Calculated lattice parameter c, formation energy, band gap and volume per atom for 9 crystals of space group C2 that contain sulfur. Method HSE06, program unnamed.

\begin{tabular}{lrrrr}
\hline
crystal & c (Å) & formation energy (eV/atom) & band gap (eV) & volume per atom (Å³) \\
\hline
Li2In4Bi2SeS3 & 6.178 & -0.62 & 0.00 & 27.98 \\
Li2In4Bi2Se3S & 6.248 & -0.63 & 0.00 & 29.34 \\
In2Cu2Se3S & 5.758 & -0.60 & 0.95 & 24.00 \\
Ga2CuAgTe2S2 & 5.785 & -0.49 & 1.37 & 24.51 \\
Cu2B2Te3S & 5.467 & -0.05 & 1.63 & 19.58 \\
Ga2Cu2TeS3 & 5.571 & -0.62 & 1.81 & 20.92 \\
ZnAg2SiSe2S2 & 5.439 & -0.53 & 1.84 & 22.65 \\
Al2Cu2Te3S & 5.883 & -0.60 & 2.10 & 25.13 \\
Li2Ga2SeS3 & 5.682 & -1.13 & 3.89 & 20.83 \\
\hline
\end{tabular}

In most rows a larger volume per atom goes with a larger lattice parameter c. ZnAg2SiSe2S2 vs Li2Ga2SeS3: the volume per atom of ZnAg2SiSe2S2 is larger (22.65 Å³ vs 20.83 Å³), its lattice parameter c smaller (5.439 Å vs 5.682 Å). Contrary to the trend. Mean lattice parameter c: 6.061 Å for the 3 crystals that contain indium, 5.638 Å for the others. Calculations like these say nothing about whether each crystal can actually be made. Some of them exist only on paper.